For this table we calculated the mean nearest-neighbour distance and elastic constant C12 of 10 elemental crystals, using PBE as implemented in Quantum ESPRESSO.

```
crystal  structure  mean nearest-neighbour distance (Å)  C12 (GPa)
Cr             bcc                                2.466     141.71
Si           Pm-3m                                2.530      54.16
Mo             bcc                                2.736     159.35
Al             hcp                                2.857      58.89
Ta             bcc                                2.873     160.72
Ti             hcp                                2.879      85.73
Sn             fcc                                3.412      45.42
Tl             bcc                                3.440      24.51
Lu             fcc                                3.440      30.59
Y              fcc                                3.580      29.98
```

At the upper end of the elastic constant C12 range is Ta, with 160.72 GPa. At the lower end is Tl, with 24.51 GPa. There is a general trend in the table for the mean nearest-neighbour distance to be smaller where the elastic constant C12 is higher. One exception is Ta. Its elastic constant C12 is higher than that of Si (160.72 GPa against 54.16 GPa), yet its mean nearest-neighbour distance is larger (2.873 Å against 2.530 Å).